## Computed electron affinity, ionisation energy and band gap of films with (11-20) faces

For 18 films with (11-20) faces, the electron affinity, ionisation energy and band gap were calculated with HSE06, using VASP, and are given in the following table. The geometries on which these values rest were obtained by relaxation with PBE.

```
crystal            crystal structure             film  electron affinity (eV)  ionisation energy (eV)  band gap (eV)
Ba2ScTaS6(11-20)                 R-3            3.5 Å                   4.951                    5.93           0.97
CrCuS2(11-20)                    R3m            7.0 Å                   4.868                    5.75           0.89
PbSb2O6(11-20)                 P-31m           10.8 Å                   4.603                    8.14           3.53
AlGaPN(11-20)                   P3m1            5.3 Å                   4.060                    5.97           1.91
Al2SbAs(11-20)                   R3m           12.7 Å                   4.028                    5.38           1.35
ZnHgTeSe(11-20)                  R3m            8.8 Å                   4.023                    5.78           1.76
Cd2HgSeS2(11-20)                P3m1            4.3 Å                   3.740                    6.35           2.61
CuAgCl2(11-20)                  P3m1            7.9 Å                   3.697                    6.61           2.91
GaInAsP(11-20)                   R3m            8.3 Å                   3.623                    5.49           1.86
GaIn2SbAs2(11-20)               P3m1            4.4 Å                   3.482                    5.42           1.94
ZnSe(11-20)                 wurtzite           10.1 Å                   3.481                    6.45           2.97
AlInP2(11-20)                    R3m            4.0 Å                   3.398                    6.21           2.81
Zn3TeSeS(11-20)                 P3m1            8.2 Å                   3.372                    6.11           2.73
Si2Sn(11-20)                    P3m1  8.3 Å, H-capped                   3.243                    5.07           1.82
Li3LaSbP(11-20)                 P3m1            8.9 Å                   2.794                    4.13           1.34
AlB3N4(11-20)                   P3m1            6.8 Å                   2.750                    6.16           3.41
MgZrN2(11-20)                   R-3m            6.4 Å                   1.971                    4.60           2.63
Cs2O(11-20)                     R-3m            6.4 Å                   1.418                    2.85           1.43
```

- The ionisation energy ranges from 2.85 eV for Cs2O(11-20) to 8.14 eV for PbSb2O6(11-20).
- The band gap and the ionisation energy tend to rise together across the table.
- A counterexample is provided by MgZrN2(11-20) and Ba2ScTaS6(11-20). The band gap is 2.63 eV for MgZrN2(11-20) and 0.97 eV for Ba2ScTaS6(11-20), so that of MgZrN2(11-20) is larger. The ionisation energy is 4.60 eV for MgZrN2(11-20) and 5.93 eV for Ba2ScTaS6(11-20), so that of MgZrN2(11-20) is lower.